Listed are 9 crystals of two elements with their elastic constant C44, maximum zone-centre phonon frequency without LO shift and minimum optical phonon frequency, each calculated with PET-OMat-S in UPET.

```
crystal    structure  C44 (GPa)  max. phonon at Γ, no LO shift (cm⁻¹)  min. optical phonon at Γ (cm⁻¹)
Nb2N3          P-3m1      146.8                                1057.3                              158
WP           WC type      170.9                                 388.7                              356
NbP          WC type      174.1                                 364.3                              341
Co5Mo3           R32       76.7                                 308.7                               99
ThGa12         Fm-3m       23.4                                 297.3                              -80
NbW4          I4/mmm      100.8                                 244.8                              105
TaMo2      CdI2 type       98.9                                 217.3                              159
SrCo2    cubic Laves       17.8                                 174.2                              -63
ZnAu3     Cu3Au type       26.9                                 135.3                               57
```

A higher maximum zone-centre phonon frequency without LO shift mostly goes with a higher elastic constant C44. An exception is Nb2N3: its maximum zone-centre phonon frequency without LO shift is higher than that of NbP (1057.3 cm⁻¹ against 364.3 cm⁻¹), yet its elastic constant C44 is lower (146.8 GPa against 174.1 GPa). A further exception is Co5Mo3. Its maximum zone-centre phonon frequency without LO shift of 308.7 cm⁻¹ is higher than that of NbW4 (244.8 cm⁻¹), yet its elastic constant C44 of 76.7 GPa is lower than the 100.8 GPa of NbW4. In the table, the highest maximum zone-centre phonon frequency without LO shift belongs to Nb2N3 (1057.3 cm⁻¹) and the lowest maximum zone-centre phonon frequency without LO shift to ZnAu3 (135.3 cm⁻¹). Negative values among the phonon frequencies tabulated here represent imaginary modes. Their presence shows that the structure does not remain stable in this form.